All the values in the table below come from calculations, not measurements: PBE+D3(BJ) in VASP 6.6.1 was used to work out the maximum atomic spin moment and maximum gap near the Fermi level of 14 point defects in crystals that contain chlorine.

| crystal | crystal structure | defect | max. spin moment of an atom (μB) | max. gap near the Fermi level (eV) |
|---|---|---|---|---|
| CuBiSCl2 | Cmcm | 16.7% Sn | 0.122 | 0.839 |
| Nb2Br5Cl3 | Cm | Cl vacancy (site 2 of 3), cell of 29 atoms | 0.160 | 0.707 |
| HfCl4 | P2/c | Cl vacancy (2-fold site), cell of 29 atoms | 0.299 | 2.542 |
| HfNCl | R-3m | 25% O, +1.6% biaxial strain in the (0001) plane | 0.309 | 1.492 |
| NbS2Cl2 | C2/m | S-on-Cl antisite, cell of 30 atoms | 0.338 | 0.802 |
| ZrHfN2Cl2 | R3m | Zr vacancy, cell of 23 atoms | 0.347 | 2.143 |
| ZnCl2 | P4_2/nmc | Sb-doped, cell of 24 atoms | 0.354 | 1.952 |
| MgCl2 | CdI2 type | Au-doped, cell of 27 atoms | 0.436 | 2.731 |
| ScCl3 | R-3 | S-doped, +1.5% biaxial strain in the (0001) plane, cell of 32 atoms | 0.507 | 2.252 |
| BeCl2 | Ibam | 5% Se | 0.518 | 4.497 |
| CaMgCl4 | C2/m | O-doped, cell of 36 atoms | 0.605 | 4.050 |
| HfTiCl8 | P2 | Nb-doped, cell of 40 atoms | 0.647 | 2.340 |
| NiCl2 | R-3m | 4.17% Se, −4.5% biaxial strain in the (0001) plane | 1.421 | 0.528 |
| MnCl2 | P4_2/nmc | In-doped, cell of 24 atoms | 4.283 | 0.904 |

The largest maximum gap near the Fermi level in this table is that of BeCl2 with 5% Se, 4.497 eV, while the smallest is that of NiCl2 with 4.17% Se, 0.528 eV. Sorting the table by maximum gap near the Fermi level does not put the maximum atomic spin moment into any recognisable order.